Crystals of space group P-3m1 that contain copper, computed Drude plasma energy, c-axis product of resistivity and mean free path, density of states near the Fermi level and density

8 crystals of space group P-3m1 that contain copper are listed below with their Drude plasma energy, c-axis product of resistivity and mean free path, density of states near the Fermi level and density. All values were calculated with PBE in VASP.

```
crystal   Drude plasma energy (eV)  c-axis product of resistivity and mean free path (×10⁻¹⁶ Ω m²)  DOS within 0.2 eV of the Fermi level (states/eV per atom)  density (g/cm³)
Co3Cu2                       4.506                                                           9.590                                                       1.32            7.926
Al2CuRu3                     4.658                                                           9.466                                                       1.13            8.704
Cu2Pt3                       5.182                                                           6.708                                                       1.34           15.427
Al3Cu2                       6.221                                                          13.179                                                       0.29            4.607
CoCu                         6.421                                                          10.626                                                       0.55            8.897
Al3NiCu2                     6.560                                                          12.902                                                       0.21            5.744
CuAgSn2                      7.313                                                          13.670                                                       0.36            7.843
Al3Cu                        9.181                                                           6.879                                                       0.33            3.954
```

Range of the Drude plasma energy: from 4.506 eV for Co3Cu2 to 9.181 eV for Al3Cu. In most cases, the Drude plasma energy is lower where the density of states near the Fermi level is higher. CuAgSn2 has a higher density of states near the Fermi level than Al3Cu2 (0.36 states/eV per atom against 0.29 states/eV per atom). Its Drude plasma energy is nevertheless higher: 7.313 eV against 6.221 eV. The same holds for Al3Cu against Al3NiCu2: density of states near the Fermi level 0.33 states/eV per atom against 0.21 states/eV per atom, hence higher for Al3Cu, while the Drude plasma energy of Al3Cu (9.181 eV) is higher than the 6.560 eV of Al3NiCu2.